## Substitution energy and maximum gap near the Fermi level across point defects in crystals that contain nitrogen

We calculate the substitution energy and maximum gap near the Fermi level of 13 point defects in crystals that contain nitrogen with PBEsol, running CP2K, and collect the results in this table.

| crystal | crystal structure | defect | substitution energy (eV) | max. gap near the Fermi level (eV) |
|---|---|---|---|---|
| Sc2InN3 | Immm | O-doped, cell of 30 atoms | -2.3 | 1.14 |
| Y2Sc2AlN5 | R3m | Ca-doped, cell of 30 atoms | 2.4 | 0.21 |
| CaMgC2N4 | C2/m | Sr-doped, cell of 32 atoms | 0.5 | 3.41 |
| AgBC4N4 | P-43m | Al-doped, cell of 40 atoms | 3.0 | 1.47 |
| Si5GeN8 | R-3m | C-doped, cell of 28 atoms | 3.9 | 1.38 |
| MgZrN2 | R-3m | Al-doped, cell of 28 atoms | 0.2 | 0.96 |
| Sc2Al3GaN6 | Amm2 | Si-doped, cell of 24 atoms | 7.5 | 0.62 |
| ScAlN2 | C2/m | Ga-doped, +1% biaxial strain in the (001) plane, cell of 32 atoms | 2.2 | 0.69 |
| Ba3ZnN2O | P4/mmm | P-doped, cell of 28 atoms | -0.2 | 0.73 |
| Ge3N4 | I-43d | S-doped, cell of 28 atoms | 2.4 | 1.08 |
| Y2InN3 | I4/mmm | Sn-doped, cell of 30 atoms | 0.9 | 0.65 |
| Si3Ge3N8 | P-6 | O-doped, cell of 28 atoms | -0.1 | 1.95 |
| Ga2InN3 | I-4m2 | Sn-doped, +2% biaxial strain in the (001) plane, cell of 30 atoms | 2.1 | 0.38 |

Knowing the substitution energy of a crystal here tells little about its maximum gap near the Fermi level. The maximum gap near the Fermi level ranges from 0.21 eV for Ca-doped Y2Sc2AlN5 to 3.41 eV for Sr-doped CaMgC2N4. All defects are neutral. Their energies assume that atoms are exchanged with the pure elements.